For 6 point defects in crystals that contain zinc, density of states near the Fermi level, change in volume per atom and maximum atomic spin moment were computed at the PBEsol level with VASP, as listed below.

| crystal | crystal structure | defect | DOS within 0.4 eV of the Fermi level (states/eV per atom) | change in volume (%) | max. spin moment of an atom (μB) |
|---|---|---|---|---|---|
| MnZn | CsCl type | 25% Ni | 0.6 | -2.30 | 2.74 |
| ZnFe2Co | P4/mmm | 25% Cr | 1.1 | -0.90 | 2.43 |
| ZnCoO2 | R-3m | Cr-doped, cell of 28 atoms | 0.5 | 0.28 | 2.76 |
| ZnNi3 | Cu3Au type | 25% Cu | 1.3 | -0.88 | 0.40 |
| Zn2Co3 | P3m1 | 16.7% Al | 0.8 | 4.20 | 1.62 |
| Gd2Zn6Ge3 | P-62m | 16.7% Li | 0.4 | -0.42 | 6.79 |

A larger maximum atomic spin moment tends to go with a lower density of states near the Fermi level in this set. ZnFe2Co with 25% Cr and Zn2Co3 with 16.7% Al go against this: ZnFe2Co with 25% Cr has the larger maximum atomic spin moment (2.43 μB against 1.62 μB), yet its density of states near the Fermi level is higher, 1.1 states/eV per atom against 0.8 states/eV per atom. ZnNi3 with 25% Cu has the highest density of states near the Fermi level in the table, 1.3 states/eV per atom, and Gd2Zn6Ge3 with 16.7% Li the lowest, 0.4 states/eV per atom.